For 18 crystals that contain barium, the band gap, Debye temperature and minimum optical phonon frequency were computed with PBEsol in the unnamed plane-wave code. The table shows them. The mean atomic masses are taken from the formulas and were not calculated.

<table>
<tr><th>crystal</th><th>structure</th><th>band gap (eV)</th><th>elastic Debye temperature (K)</th><th>min. optical phonon at Γ (cm⁻¹)</th><th>mean atomic mass (u)</th></tr>
<tr><td>Ba2GaOsO6</td><td>Fm-3m</td><td>0.0</td><td>461.6</td><td>127.8</td><td>63</td></tr>
<tr><td>KBaTa2O6</td><td>Fm-3m</td><td>0.0</td><td>531.1</td><td>126.1</td><td>63</td></tr>
<tr><td>Ba2Sn3O8</td><td>C2/m</td><td>2.2</td><td>323.2</td><td>92.7</td><td>58</td></tr>
<tr><td>Ba2SrSi6</td><td>C2/m</td><td>0.0</td><td>352.4</td><td>79.1</td><td>59</td></tr>
<tr><td>Ba2SrS3</td><td>Immm</td><td>2.1</td><td>274.1</td><td>78.3</td><td>76</td></tr>
<tr><td>BaNa2SiS4</td><td>I-42m</td><td>2.8</td><td>215.5</td><td>75.6</td><td>42</td></tr>
<tr><td>Ba6NO3F2</td><td>C2/m</td><td>0.0</td><td>273.1</td><td>67.1</td><td>77</td></tr>
<tr><td>BaSrCa2Sb2O</td><td>I4mm</td><td>0.5</td><td>269.5</td><td>64.2</td><td>81</td></tr>
<tr><td>Ba2CdSe2F2</td><td>P-4m2</td><td>1.9</td><td>239.2</td><td>60.8</td><td>83</td></tr>
<tr><td>Ba4Zr3SnO12</td><td>P4/mmm</td><td>2.9</td><td>524.5</td><td>58.9</td><td>57</td></tr>
<tr><td>BaMo3Te3</td><td>P6_3/m</td><td>0.0</td><td>232.6</td><td>54.7</td><td>115</td></tr>
<tr><td>BaZrS3</td><td>Pnma</td><td>0.6</td><td>303.5</td><td>50.7</td><td>65</td></tr>
<tr><td>Ba5Br8Cl2</td><td>P4/n</td><td>4.3</td><td>161.6</td><td>39.8</td><td>93</td></tr>
<tr><td>BaSrBiCl</td><td>P4/mmm</td><td>0.0</td><td>172.9</td><td>11.5</td><td>117</td></tr>
<tr><td>BaNaZr2O6</td><td>P4/mmm</td><td>0.0</td><td>506.9</td><td>-54.6</td><td>44</td></tr>
<tr><td>Ba3Ta2O8</td><td>R-3m</td><td>4.5</td><td>252.7</td><td>-61.3</td><td>69</td></tr>
<tr><td>Ba2SbPO6</td><td>Fm-3m</td><td>1.9</td><td>469.4</td><td>-75.8</td><td>52</td></tr>
<tr><td>Ba2TlRuO6</td><td>Fm-3m</td><td>0.0</td><td>376.8</td><td>-146.6</td><td>68</td></tr>
</table>

Of the crystals in the table, KBaTa2O6 has the highest Debye temperature, 531.1 K, and Ba5Br8Cl2 the lowest Debye temperature, 161.6 K. Crystals with a higher mean atomic mass mostly have a lower Debye temperature, though not without exceptions. Compare Ba2TlRuO6 with BaNa2SiS4: mean atomic mass 68 u against 42 u, Debye temperature 376.8 K against 215.5 K. The mean atomic mass of Ba2TlRuO6 is higher, and still its Debye temperature is higher. Of the crystals, 10 contain oxygen. Their mean Debye temperature is 398.9 K, that of the others 244.0 K. A negative entry among the phonon frequencies is how the table marks an imaginary frequency, and it means the structure is not stable as given.